## Crystals of space group P-6m2: density and volume per atom

We report here the density and volume per atom of 8 crystals of space group P-6m2, each calculated with PBE in VASP 6.6.1.

| crystal | density (g/cm³) | volume per atom (Å³) |
|---|---|---|
| PdB4 | 5.42 | 9.2 |
| Zn2SnN | 6.91 | 15.8 |
| MgZn4O | 5.28 | 15.8 |
| CaAs2O5 | 3.42 | 16.4 |
| Zr3PdSe4 | 7.08 | 20.4 |
| MgCd2SeS2 | 4.20 | 25.9 |
| Mg5Te2 | 3.01 | 29.7 |
| Sb2Te4O | 6.06 | 30.2 |

Within this set, the volume per atom shows no evident dependence on the density. Dividing the mean atomic mass by the volume per atom gives the density. When these are expressed in u and Å³, a factor of 1.6605 converts the result to g/cm³. For the 3 entries that contain magnesium, the mean density is 4.16 g/cm³, against 5.78 g/cm³ for the others.